## Computed maximum zone-centre phonon frequency without LO shift and band gap of crystals that contain tellurium

The table below lists the maximum zone-centre phonon frequency without LO shift and band gap of 8 crystals that contain tellurium. All values were calculated with SCAN in VASP.

```
crystal    structure  max. phonon at Γ, no LO shift (cm⁻¹)  band gap (eV)
Sn2TeS        P4/mmm                                    96          0.000
BiTe       rock salt                                   104          0.000
HgTe     zinc blende                                    92          0.000
Pb2TeS        P4/mmm                                    90          0.154
CdTe     zinc blende                                   138          0.976
CdTe        wurtzite                                   140          1.010
BeTe     zinc blende                                   468          2.245
MgTe     zinc blende                                   241          3.034
```

When the crystals were compared, those with a larger band gap mostly also had a higher maximum zone-centre phonon frequency without LO shift. The trend was broken by Pb2TeS and Sn2TeS: although the band gap of Pb2TeS (0.154 eV) was larger than that of Sn2TeS (0.000 eV), its maximum zone-centre phonon frequency without LO shift (90 cm⁻¹) was lower than that of Sn2TeS (96 cm⁻¹).